# Computed density of states near the Fermi level and work function for films with (110) faces

The table lists density of states near the Fermi level and work function for 9 films with (110) faces. We compute all values with revPBE in SIESTA. The structures come from an earlier relaxation with PBEsol, a different method from the one used here.

| crystal | crystal structure | film | DOS within 0.2 eV of the Fermi level (states/eV per atom) | work function (eV) |
|---|---|---|---|---|
| Si2GeC(110) | Pmn2_1 | 9.2 Å | 0.2 | 4.14 |
| TiGa(110) | P4/mmm | 9.8 Å | 0.8 | 3.63 |
| TiAlCoRh(110) | P4mm | 6.4 Å | 0.5 | 4.20 |
| TiAl2Co2(110) | I4mm | 6.0 Å | 1.0 | 4.16 |
| Sc2TiN3(110) | – | 10 Å, Ti at the surface | 0.4 | 3.08 |
| Mg2ZnPd(110) | P4/mmm | 4.5 Å | 0.5 | 3.10 |
| CoCu2(110) | I4/mmm | 6.9 Å | 0.8 | 4.25 |
| NaScCdHg(110) | P4mm | 7.4 Å | 0.9 | 2.40 |
| MnNi(110) | CsCl type | 4.1 Å | 0.6 | 4.13 |

TiAl2Co2(110) has the highest density of states near the Fermi level in the table, at 1.0 states/eV per atom, and Si2GeC(110) the lowest, at 0.2 states/eV per atom. For this set, knowing the density of states near the Fermi level tells us little about the work function.